The table lists the elastic constant C12, mean nearest-neighbour distance and Debye temperature of 11 crystals of four elements, calculated with PET-MAD-S 1.6+D3(BJ) in UPET. The calculations do not provide the mean atomic mass. It is obtained from the formula of each crystal.

```json
[
  {"crystal": "YSc2Al2N5", "structure": "R-3m", "C12 (GPa)": 125.0, "mean atomic mass (u)": 30.28, "mean nearest-neighbour distance (Å)": 2.164, "elastic Debye temperature (K)": 833.66},
  {"crystal": "Al3Ga3WO12", "structure": "R3", "C12 (GPa)": 145.6, "mean atomic mass (u)": 35.05, "mean nearest-neighbour distance (Å)": 1.882, "elastic Debye temperature (K)": 645.37},
  {"crystal": "Ba2TiPbO6", "structure": "Fm-3m", "C12 (GPa)": 82.8, "mean atomic mass (u)": 62.57, "mean nearest-neighbour distance (Å)": 2.176, "elastic Debye temperature (K)": 484.59},
  {"crystal": "GaCu2BSe4", "structure": "I-4", "C12 (GPa)": 60.8, "mean atomic mass (u)": 65.44, "mean nearest-neighbour distance (Å)": 2.201, "elastic Debye temperature (K)": 316.28},
  {"crystal": "AlCuTeS", "structure": "P-4", "C12 (GPa)": 56.5, "mean atomic mass (u)": 62.55, "mean nearest-neighbour distance (Å)": 2.391, "elastic Debye temperature (K)": 293.03},
  {"crystal": "Zn3CdSeS3", "structure": "P3m1", "C12 (GPa)": 52.2, "mean atomic mass (u)": 60.46, "mean nearest-neighbour distance (Å)": 2.352, "elastic Debye temperature (K)": 284.93},
  {"crystal": "Rb4TiPtH12", "structure": "P-3m1", "C12 (GPa)": 13.3, "mean atomic mass (u)": 33.16, "mean nearest-neighbour distance (Å)": 1.997, "elastic Debye temperature (K)": 265.38},
  {"crystal": "BaLiTeF", "structure": "P4/nmm", "C12 (GPa)": 14.6, "mean atomic mass (u)": 72.72, "mean nearest-neighbour distance (Å)": 2.714, "elastic Debye temperature (K)": 258.61},
  {"crystal": "AlCd2AgSe4", "structure": "I-42m", "C12 (GPa)": 47.6, "mean atomic mass (u)": 84.44, "mean nearest-neighbour distance (Å)": 2.482, "elastic Debye temperature (K)": 195.58},
  {"crystal": "MgHgTeSe", "structure": "R3m", "C12 (GPa)": 34.8, "mean atomic mass (u)": 107.87, "mean nearest-neighbour distance (Å)": 2.684, "elastic Debye temperature (K)": 167.29},
  {"crystal": "AlAgHg2Te4", "structure": "I-42m", "C12 (GPa)": 41.3, "mean atomic mass (u)": 130.80, "mean nearest-neighbour distance (Å)": 2.693, "elastic Debye temperature (K)": 145.64}
]
```

Crystals with a higher elastic constant C12 tend to have a higher Debye temperature as well. A departure from this pattern appears for AlAgHg2Te4 and Rb4TiPtH12. The elastic constant C12 is higher for AlAgHg2Te4 (41.3 GPa) than for Rb4TiPtH12 (13.3 GPa), yet the Debye temperature is lower for AlAgHg2Te4 (145.64 K) than for Rb4TiPtH12 (265.38 K).

Whether all of these crystals can be made is not settled by such calculations. Some of them exist only on paper.